**Substitution energy, change in volume per atom and distance to the site's neighbours for lead-doped crystals: calculated values**

The table below lists substitution energy, change in volume per atom and distance to the site's neighbours for 13 lead-doped crystals, all calculated with PET-OMAD-S in UPET.

```
crystal       crystal structure                      defect  substitution energy (eV)  change in volume (%)  mean distance to neighbours (Å)
RuBiO3                      R3c  Pb-doped, cell of 30 atoms                     0.020                  0.84                            2.573
TlBiSeS                     R3m  Pb-doped, cell of 28 atoms                     0.061                 −0.44                            3.052
Ta2Ag2Te3S3                Amm2  Pb-doped, cell of 30 atoms                     0.101                  2.77                            2.779
Ag3Bi                Cu3Au type  Pb-doped, cell of 32 atoms                     0.124                 −0.13                            3.017
Ba5Ga5Sn                  P-6m2  Pb-doped, cell of 44 atoms                     0.189                  0.27                            3.490
PdSb                  NiAs type  Pb-doped, cell of 32 atoms                     0.257                  0.37                            2.834
ZrTiInN                   P-6m2  Pb-doped, cell of 32 atoms                     0.382                  0.42                            3.075
AlGaIn2SbAs3               Pmm2  Pb-doped, cell of 32 atoms                     1.015                  0.87                            2.771
NaAu2               cubic Laves  Pb-doped, cell of 24 atoms                     1.063                  0.59                            3.286
AlNi                  CsCl type  Pb-doped, cell of 32 atoms                     2.872                  2.92                            2.606
WMoSi3Ge                   P4mm  Pb-doped, cell of 24 atoms                     2.873                  3.20                            2.770
Sc2AlN3                    Immm  Pb-doped, cell of 30 atoms                     7.468                  2.20                            2.289
Hf2Ti6CN7                I4/mmm  Pb-doped, cell of 32 atoms                     8.247                  4.33                            2.347
```

The substitution energy runs from 0.020 eV for Pb-doped RuBiO3 up to 8.247 eV for Pb-doped Hf2Ti6CN7. If you compare crystals two at a time, the one with the larger change in volume per atom mostly also has the higher substitution energy. The tendency does not hold for Pb-doped RuBiO3 compared with Pb-doped Ba5Ga5Sn. Although the change in volume per atom of Pb-doped RuBiO3 is larger, at 0.84 % against 0.27 %, its substitution energy of 0.020 eV is lower than the 0.189 eV of Pb-doped Ba5Ga5Sn. Averaged over the 3 crystals that contain nitrogen, the substitution energy is 5.366 eV, compared with 0.858 eV for the rest. The defect energies assume atoms are exchanged with the pure elements, and the defects carry no charge.